For 9 crystals that contain oxygen, the Poisson's ratio, shear modulus, elastic constant C11 and minimum direct gap given here come from N12 calculations run in VASP.

| crystal | structure | Poisson's ratio | shear modulus (GPa) | C11 (GPa) | minimum direct gap (eV) |
|---|---|---|---|---|---|
| BeO | rock salt | 0.2024 | 190 | 368.64 | 9.112 |
| MgSiO3 | R3c | 0.2355 | 155 | 495.95 | 6.102 |
| MgTiO3 | R3c | 0.2905 | 83 | 324.16 | 3.555 |
| LuAuO2 | P6_3/mmc | 0.3786 | 34 | 189.03 | 2.805 |
| BaO | rock salt | 0.2876 | 37 | 124.91 | 2.154 |
| BaSiO3 | cubic perovskite | 0.2282 | 136 | 288.75 | 2.106 |
| Mg2ZnCdO4 | R-3m | 0.2912 | 79 | 278.32 | 2.049 |
| BaTiO3 | cubic perovskite | 0.2346 | 115 | 310.69 | 1.851 |
| K2O | rutile | 0.3478 | 8 | 23.16 | 0.742 |

In general, the shear modulus is lower where the Poisson's ratio is higher. The tendency does not hold for MgSiO3 and BaSiO3. With a higher Poisson's ratio (0.2355 against 0.2282), MgSiO3 still has a higher shear modulus (155 GPa against 136 GPa). Among these crystals, the highest Poisson's ratio belongs to LuAuO2 and the lowest Poisson's ratio to BeO.